## Point defects in crystals that contain copper: calculated distance to the site's neighbours and change in volume per atom

This table holds the distance to the site's neighbours and change in volume per atom that I calculated for 9 point defects in crystals that contain copper. The calculations were done with MACE-MPA-0 in MACE 0.3.16.

| crystal | crystal structure | defect | mean distance to neighbours (Å) | change in volume (%) |
|---|---|---|---|---|
| Cu2O | Pn-3m | Pb-doped, cell of 24 atoms | 2.3906 | 4.976 |
| Ba2LaTaCu2O8 | P4/mmm | In-doped, cell of 28 atoms | 2.1154 | 2.998 |
| Hf2CuSb3 | P-4m2 | Pb-doped, cell of 24 atoms | 2.9937 | 2.854 |
| In2CuPS2 | I-4m2 | 25% As | 2.4995 | 1.475 |
| Ca2CuO3 | Immm | F-doped, cell of 30 atoms | 2.0263 | 1.054 |
| Cu2AuSn | Amm2 | 12.5% Li | 2.8291 | 0.219 |
| Co2Cu | P-3m1 | Ni-doped, cell of 27 atoms | 2.5104 | 0.032 |
| CaTi4Cu3O12 | Im-3 | 12.5% Fe | 2.0295 | -0.009 |
| Al6CoCu2Ir3 | Amm2 | 16.7% Ru | 2.7405 | -0.169 |

Comparing the change in volume per atom with the distance to the site's neighbours, I find no consistent pattern. Averaged over the 4 crystals that contain oxygen, the distance to the site's neighbours is 2.1404 Å, against 2.7146 Å for the remaining ones. Of all the crystals, Pb-doped Hf2CuSb3 has the largest distance to the site's neighbours, at 2.9937 Å, and F-doped Ca2CuO3 has the smallest, at 2.0263 Å.